Crystals of two elements compared by density and volume per atom

This table covers 16 crystals of two elements. Its columns give the density and volume per atom, computed with PBE using the unnamed plane-wave code. The mean atomic mass is the exception among the columns. It follows from the formula alone.

| crystal | mean atomic mass (u) | density (g/cm³) | volume per atom (Å³) |
|---|---|---|---|
| PtSb4 (Im-3m) | 136.4 | 8.0 | 28.27 |
| SnTe3 (P4mm) | 125.4 | 6.5 | 32.28 |
| Sn2As (P-31m) | 104.1 | 5.9 | 29.54 |
| RbAg3 (Cu3Au type) | 102.3 | 6.6 | 25.67 |
| RbRu2 (CdI2 type) | 95.9 | 5.9 | 27.12 |
| Cd2S (Cmcm) | 85.6 | 6.3 | 22.64 |
| Sn3P2 (R-3m) | 83.6 | 5.7 | 24.47 |
| Rb2Zn (P6/mmm) | 78.8 | 2.4 | 54.59 |
| Mo2S (P6/mmm) | 74.7 | 7.8 | 15.99 |
| AlAs4 (P4/mnc) | 65.3 | 5.2 | 21.04 |
| ZrF (wurtzite) | 55.1 | 5.6 | 16.28 |
| Ga2Cl3 (Pn-3m) | 49.2 | 2.8 | 29.32 |
| Ti4C (P4/mmm) | 40.7 | 3.3 | 20.48 |
| GaP3 (P4/mmm) | 40.7 | 4.4 | 15.39 |
| Mg5O (I4/mmm) | 22.9 | 2.0 | 19.45 |
| MgBe (P4mm) | 16.7 | 1.2 | 22.17 |

Put the density next to the mean atomic mass. Where the density is higher, the mean atomic mass is mostly higher as well. Compare Mo2S with Sn2As. The density is 7.8 g/cm³ for Mo2S and 5.9 g/cm³ for Sn2As. The mean atomic mass is 74.7 u for Mo2S and 104.1 u for Sn2As. So here the trend breaks, since the mean atomic mass of Mo2S is lower. Sn2As has the heavier atoms, yet it is less dense than Mo2S. The reason is that its atoms take up more room. Its volume per atom is 29.54 Å³, against 15.99 Å³ for Mo2S. Density is mean atomic mass over volume per atom. So the extra volume outweighs the extra mass. Likewise for ZrF compared with Rb2Zn. The higher density belongs to ZrF, with 5.6 g/cm³ against 2.4 g/cm³. Its mean atomic mass should then follow the tendency. Instead it is lower, with 55.1 u against 78.8 u for Rb2Zn. Density is mean atomic mass over volume per atom. Rb2Zn has the heavier atoms. But its volume per atom is 54.59 Å³, against 16.28 Å³ for ZrF. That difference is big enough to make Rb2Zn less dense than ZrF. In the table, PtSb4 has the highest density. That value is 8.0 g/cm³. At the other end sits MgBe, with 1.2 g/cm³.